## Films with (100) faces: mean nearest-neighbour distance and minimum direct gap

We calculated the mean nearest-neighbour distance and minimum direct gap of 16 films with (100) faces with PBE, using VASP. The values are collected below.

```
crystal          crystal structure                    film  mean nearest-neighbour distance (Å)  minimum direct gap (eV)
AlB2N3(100)                  I-4m2                   5.4 Å                               1.5050                     2.88
YClO(100)                   P4/nmm                   3.9 Å                               2.4044                     5.04
Na2BiSbO4(100)                  C2                  14.7 Å                               2.1302                     1.50
In3Sb2As(100)                I-4m2                   6.9 Å                               2.7792                     0.57
LiBeAs(100)                 P4/nmm                   9.4 Å                               2.3733                     1.40
TiO2(100)                   rutile                  13.9 Å                               1.8764                     2.17
ZnHg2Te2Se(100)              I-4m2                   4.5 Å                               2.6284                     1.13
NaZnSb(100)                      –  9 Å, Zn at the surface                               2.8518                     0.20
MgGeO3(100)                   C2/m                  11.6 Å                               1.8822                     1.72
Si3Pb2C5(100)                   C2                   7.5 Å                               1.8845                     0.49
Pb5Te4Se(100)                 C2/m                   6.6 Å                               2.9761                     0.65
Al3As2P(100)                 I-4m2                  10.0 Å                               2.4129                     1.16
Sc5InN6(100)                  C2/m                   9.6 Å                               2.1382                     0.86
LaNbSi2O8(100)               I-4m2                   6.9 Å                               1.7388                     2.56
Zr2SiSnO8(100)               I-4m2                   3.4 Å                               1.8538                     2.58
GaAlP2(100)                  P-4m2                  17.5 Å                               2.3671                     1.59
```

There is a general tendency for the mean nearest-neighbour distance to be smaller in crystals where the minimum direct gap is larger. Compare YClO(100) and MgGeO3(100): the minimum direct gap of YClO(100) is larger (5.04 eV against 1.72 eV), while its mean nearest-neighbour distance of 2.4044 Å is larger than the 1.8822 Å of MgGeO3(100). Of all entries, Pb5Te4Se(100) reaches the largest mean nearest-neighbour distance with 2.9761 Å, while AlB2N3(100) stays at 1.5050 Å, the smallest value listed.